We look at 9 crystals of three elements. The table gives their density, formation energy and volume per atom. The values were calculated in MACE 0.3.16 with MACE-MPA-0. The mean atomic mass was worked out from the formula. It is not a result of the calculations.

| crystal | structure | density (g/cm³) | formation energy (eV/atom) | mean atomic mass (u) | volume per atom (Å³) |
|---|---|---|---|---|---|
| Zr3Hf2Se10 | I4/mmm | 6.6 | -1.021 | 94.7 | 23.7 |
| ZrW3Si4 | Cmc2_1 | 10.4 | -0.152 | 94.4 | 15.1 |
| Ga5Sb2As3 | Cm | 5.2 | -0.252 | 81.7 | 26.1 |
| Ba3Ta2O8 | R-3m | 6.3 | -3.127 | 69.4 | 18.4 |
| Ti2Si3Ge | C2 | 4.8 | -0.501 | 42.1 | 14.5 |
| Co2NiSi6 | Immm | 4.9 | -0.470 | 38.3 | 13.1 |
| Al6CoNi | P-6m2 | 4.1 | -0.356 | 34.9 | 14.0 |
| CaZnO2 | Cm | 3.9 | -2.233 | 34.4 | 14.6 |
| NaBS2 | Pmc2_1 | 1.9 | -0.674 | 24.5 | 21.6 |

- ZrW3Si4 has the highest density in the table, 10.4 g/cm³. The lowest density belongs to NaBS2, with 1.9 g/cm³.
- Sort the crystals by density. The mean atomic mass then mostly grows as well. So a higher density tends to mean a higher mean atomic mass.
- The trend fails for ZrW3Si4 and Zr3Hf2Se10. Their density values are 10.4 g/cm³ and 6.6 g/cm³. Their mean atomic mass values are 94.4 u and 94.7 u. The mean atomic mass of ZrW3Si4 is lower, although its density is higher.
- The volume per atom of Zr3Hf2Se10 is 23.7 Å³, and that of ZrW3Si4 is 15.1 Å³. Density is mean atomic mass over volume per atom. The larger volume more than makes up for the heavier atoms, so Zr3Hf2Se10 is the less dense of the two.
- Take the 3 crystals that contain silicon. Their density is 6.7 g/cm³ on average. The remaining crystals average 4.7 g/cm³.